Using r2SCAN+rVV10 in the unnamed plane-wave code, we computed the lattice parameter b, lattice parameter a and band gap of 11 crystals of space group P2/m that contain sulfur. The table summarizes these results. Unlike the other columns, the mean atomic mass comes from the formula.

\begin{tabular}{lrrrr}
\hline
crystal & b (Å) & mean atomic mass (u) & a (Å) & band gap (eV) \\
\hline
Al2Si2TeS & 3.860 & 45.0 & 6.6234 & 1.267 \\
Sb2TeSeS & 4.072 & 96.4 & 7.0440 & 0.700 \\
Bi4Te4SeS & 4.280 & 145.7 & 7.4142 & 0.554 \\
In4Se3S3 & 3.878 & 79.2 & 6.7094 & 0.488 \\
HfSnS4 & 3.636 & 70.9 & 5.9320 & 0.313 \\
Sb4Se3S3 & 3.957 & 82.0 & 6.8291 & 0.304 \\
ZrSnS4 & 3.658 & 56.4 & 5.9172 & 0.262 \\
Sb4Te4SeS & 4.176 & 110.8 & 7.2390 & 0.221 \\
PtWS4 & 3.411 & 84.5 & 5.4340 & 0.000 \\
TiSnS4 & 3.536 & 49.1 & 5.8211 & 0.000 \\
MoSnS4 & 3.458 & 57.1 & 5.6307 & 0.000 \\
\hline
\end{tabular}

We observe a positive trend between the lattice parameter a and the lattice parameter b. Exceptions may occur. The trend does not hold for HfSnS4 and ZrSnS4. HfSnS4 has a lattice parameter a of 5.9320 Å, which is larger than the 5.9172 Å of ZrSnS4. Its lattice parameter b of 3.636 Å is still smaller than the 3.658 Å of ZrSnS4. Bi4Te4SeS has the largest lattice parameter a in the table, at 7.4142 Å. PtWS4 has the smallest, at 5.4340 Å.